## Formation energy, band gap on the k-point mesh and maximum atomic spin moment of crystals that contain cobalt

We have now calculated the formation energy, band gap on the k-point mesh and maximum atomic spin moment for 12 crystals that contain cobalt, using PBE+U in VASP 6.6.1, and the results are collected in the table. Zero stands for any gap under 0.1 eV.

```
crystal              formation energy (eV/atom)  gap on the k-point mesh (eV)  max. spin moment of an atom (μB)
GdCoSi2Ge (Cmmm)                          -0.57                          0.00                              6.91
EuCo5As3 (Cmcm)                           -0.40                          0.00                              6.71
Mn2CoReO6 (P-1)                           -1.85                          0.00                              4.60
MnCoCuO4 (Cmcm)                           -1.33                          0.00                              3.69
Ca2Co2O5 (Cc)                             -2.23                          1.19                              2.94
Cs2CoPdF6 (I4/mmm)                        -2.33                          0.61                              2.86
Zr2CoAgF11 (P-1)                          -3.38                          2.33                              2.82
KLuCo2F8 (I422)                           -3.14                          3.30                              2.79
Mn2Co2O7 (Fdd2)                           -1.32                          0.79                              2.69
V3CoO7 (R-3)                              -2.21                          1.81                              2.67
Rb2K2Co3O5 (P-1)                          -1.35                          1.47                              2.61
Cs6Co2O5 (P4_2/mnm)                       -1.35                          1.62                              2.52
```

As a rough rule here, the larger the band gap on the k-point mesh, the smaller the maximum atomic spin moment. The trend does not hold for Zr2CoAgF11 compared with Rb2K2Co3O5. With 2.33 eV against 1.47 eV, Zr2CoAgF11 has the larger band gap on the k-point mesh, but its maximum atomic spin moment of 2.82 μB is larger than that of Rb2K2Co3O5, which is 2.61 μB. As a caveat, this kind of calculation does not show which of these crystals can be made, and some exist only on paper.